# Crystals that contain oxygen: mean nearest-neighbour distance, density and formation energy

The mean nearest-neighbour distance, density and formation energy of 10 crystals that contain oxygen were computed at the SevenNet-0 level with SevenNet. The table below collects the results.

```
crystal             mean nearest-neighbour distance (Å)  density (g/cm³)  formation energy (eV/atom)
BaTiO2 (R3m)                                       2.08             4.86                       −2.29
ZrHfSi2O8 (P2)                                     1.81             5.44                       −2.90
Mg2ZnCdSn4O12 (Pm)                                 2.07             6.29                       −1.76
Ti3GeO8 (Cm)                                       1.92             4.12                       −2.70
NaLaHf2O6 (Imm2)                                   2.14             7.59                       −3.32
Sr2HfTiO6 (I4/m)                                   2.12             6.32                       −3.30
Sc2AlGaO6 (R3)                                     1.95             4.45                       −2.98
Ba2TiSnO6 (Amm2)                                   2.15             6.30                       −2.69
Ti4Pb2ClO9F (Cm)                                   2.02             5.55                       −2.61
ZnCd2HgO4 (P3m1)                                   2.15             7.14                       −0.90
```

Although BaTiO2 and Mg2ZnCdSn4O12 were nearly matched in mean nearest-neighbour distance (2.08 Å against 2.07 Å), the density came out at 4.86 g/cm³ for BaTiO2 and 6.29 g/cm³ for Mg2ZnCdSn4O12. A larger mean nearest-neighbour distance generally went together with a higher density. BaTiO2 was an exception when compared with Ti4Pb2ClO9F. Its mean nearest-neighbour distance was larger, 2.08 Å against 2.02 Å, and yet its density was lower, 4.86 g/cm³ against 5.55 g/cm³.